A comparison of point defects in crystals that contain oxygen by defect formation energy, maximum shift of a host atom and outward shift of the neighbours

The table below lists the defect formation energy, maximum shift of a host atom and outward shift of the neighbours of 7 point defects in crystals that contain oxygen, all of which I calculated with SevenNet-0 in SevenNet 0.13.0.

| crystal | crystal structure | defect | defect formation energy (eV) | max. shift of a host atom (Å) | mean outward shift of neighbours (Å) |
|---|---|---|---|---|---|
| Y2SeO2 | P-3m1 | Y vacancy, cell of 29 atoms | 9.328 | 0.34 | 0.3 |
| Si3GeO8 | Cmmm | Si vacancy (site 2 of 2), cell of 23 atoms | 14.290 | 0.16 | 0.1 |
| ZrHfO4 | I4_1md | Hf vacancy, cell of 23 atoms | 15.789 | 0.80 | 0.4 |
| LiTa2AgO6 | R3 | Ag vacancy, cell of 39 atoms | -0.311 | 0.06 | 0.0 |
| BaTi2As2O | P4/mmm | O vacancy, cell of 23 atoms | 5.246 | 0.11 | 0.1 |
| Mg2SiGeO6 | Cm | Mg vacancy (6-fold site), cell of 29 atoms | 7.686 | 0.28 | 0.0 |
| MgZn2O3 | Cmc2_1 | O vacancy (site 3 of 3), cell of 23 atoms | 5.048 | 0.23 | -0.1 |

Of all the crystals in the table, the Hf vacancy in ZrHfO4 has the largest maximum shift of a host atom (0.80 Å) and the Ag vacancy in LiTa2AgO6 the smallest (0.06 Å). There is a rough trend in the table. The crystals with a larger maximum shift of a host atom usually also have a higher defect formation energy. An example that breaks the pattern is the Mg vacancy in Mg2SiGeO6 compared with the Si vacancy in Si3GeO8. Its maximum shift of a host atom (0.28 Å) is larger than that of the Si vacancy in Si3GeO8 (0.16 Å), and still its defect formation energy (7.686 eV) is lower than the 14.290 eV of the Si vacancy in Si3GeO8.